### Calculated maximum zone-centre phonon frequency without LO shift and density for crystals that contain tantalum

Listed are 11 crystals that contain tantalum with their maximum zone-centre phonon frequency without LO shift and density, as calculated in MACE with MACE-MPA-0.

| crystal | structure | max. phonon at Γ, no LO shift (cm⁻¹) | density (g/cm³) |
|---|---|---|---|
| HfTaCN | P4/mmm | 527.93 | 13.9 |
| ZrHf6TaN8 | Fmm2 | 592.98 | 13.1 |
| TaNbN2 | Pmm2 | 581.66 | 11.5 |
| Ta2NbSi6 | C222 | 394.48 | 7.9 |
| TiTaSi2 | P-6m2 | 232.90 | 7.7 |
| ZrTaSi2 | R-3m | 346.59 | 7.6 |
| Ba2ScTaO6 | Pmm2 | 733.93 | 6.8 |
| Y2TaSbO8 | Cm | 838.98 | 6.2 |
| Na2TaNbO6 | Fm-3m | 931.51 | 5.4 |
| Ca2ScTaO6 | I4/m | 821.31 | 5.2 |
| Li2TaNbO6 | Fm-3m | 957.46 | 5.1 |

The density ranged from 5.1 g/cm³ for Li2TaNbO6 to 13.9 g/cm³ for HfTaCN. On the whole, a higher maximum zone-centre phonon frequency without LO shift went with a lower density in this table. Against this tendency, ZrHf6TaN8 had a higher maximum zone-centre phonon frequency without LO shift than ZrTaSi2 (592.98 cm⁻¹ and 346.59 cm⁻¹) but a higher density (13.1 g/cm³ and 7.6 g/cm³). Averaged over the 3 crystals that contain nitrogen, the density was 12.8 g/cm³. For the rest it was 6.5 g/cm³.